The rows hold 16 crystals that contain silicon. Their densities of states near the Fermi level are calculated values, obtained with PBE+SOC in GPAW. All crystal structures had been relaxed with PBEsol before these calculations. Mean atomic masses follow from the formulas. They are not results of the calculations.

```
crystal     structure  mean atomic mass (u)  DOS within 0.2 eV of the Fermi level (states/eV per atom)
Pt2SiGe        P2_1/m                   123                                                       0.25
TaW3Si3Ge        Pmm2                   111                                                       0.50
CdSiSb2        P4/mmm                    96                                                       0.47
W3Si5Ge            Cm                    85                                                       0.11
LaRu3Si2       P6/mmm                    83                                                       0.93
WSi2           I4/mmm                    80                                                       0.08
TiIrSi2        P2_1/m                    74                                                       0.55
LaCu2Si2       I4/mmm                    64                                                       0.28
TiTaSi3Ge          C2                    64                                                       0.26
Ti2TaPdSi4       Pmmm                    62                                                       0.69
VWMoSi6          Fmm2                    55                                                       0.33
Ti3TaSi4         Pmmm                    55                                                       0.59
V3Si            Pm-3n                    45                                                       1.51
CaCu2Si2       I4/mmm                    45                                                       0.30
ZrTiSi4          F222                    42                                                       0.35
MoSiC2            R3m                    37                                                       0.40
```

The highest density of states near the Fermi level belongs to V3Si (1.51 states/eV per atom), and the lowest density of states near the Fermi level to WSi2 (0.08 states/eV per atom). No clear link between density of states near the Fermi level and mean atomic mass appears here.